Summary of maximum shift of a host atom, density of states near the Fermi level, defect formation energy and outward shift of the neighbours for tin vacancies

Listed are 7 tin vacancies with their maximum shift of a host atom, density of states near the Fermi level, defect formation energy and outward shift of the neighbours, as calculated by PBEsol in the unnamed plane-wave code.

| crystal | crystal structure | defect | max. shift of a host atom (Å) | DOS within 0.4 eV of the Fermi level (states/eV per atom) | defect formation energy (eV) | mean outward shift of neighbours (Å) |
|---|---|---|---|---|---|---|
| SnC | R3m | Sn vacancy (site 2 of 4), cell of 31 atoms | 0.23 | 0.123 | 3.944 | 0.2 |
| SiGe2Sn | Pmn2_1 | Sn vacancy, cell of 31 atoms | 0.63 | 0.246 | 2.367 | -0.5 |
| SiGe3Sn2 | P3m1 | Sn vacancy (site 2 of 2), cell of 23 atoms | 0.59 | 0.291 | 2.173 | -0.4 |
| Pt3Sn4 | R-3m | Sn vacancy (6-fold site), cell of 27 atoms | 0.12 | 0.364 | 2.576 | 0.1 |
| Sn4As3 | R-3m | Sn vacancy (6-fold site), cell of 27 atoms | 0.14 | 0.370 | 1.032 | 0.0 |
| PtSn4 | Ccce | Sn vacancy, cell of 29 atoms | 0.24 | 0.390 | 1.201 | 0.2 |
| Fe3Sn | Fm-3m | Sn vacancy, cell of 31 atoms | 0.88 | 0.765 | 0.704 | -0.5 |

Crystals with a higher density of states near the Fermi level tend to have a lower defect formation energy, though not without exceptions. The tendency does not hold for the Sn vacancy in Pt3Sn4 compared with the Sn vacancy in SiGe2Sn. With density of states near the Fermi level values of 0.364 states/eV per atom and 0.246 states/eV per atom, their defect formation energies are 2.576 eV and 2.367 eV, so the defect formation energy of the Sn vacancy in Pt3Sn4 is higher. Although the density of states near the Fermi level is almost equal for the Sn vacancy in Pt3Sn4 and the Sn vacancy in Sn4As3 (0.364 states/eV per atom against 0.370 states/eV per atom), the defect formation energy differs clearly, at 2.576 eV and 1.032 eV. At the ends of the range of the density of states near the Fermi level stand the Sn vacancy in Fe3Sn (0.765 states/eV per atom) and the Sn vacancy in SnC (0.123 states/eV per atom).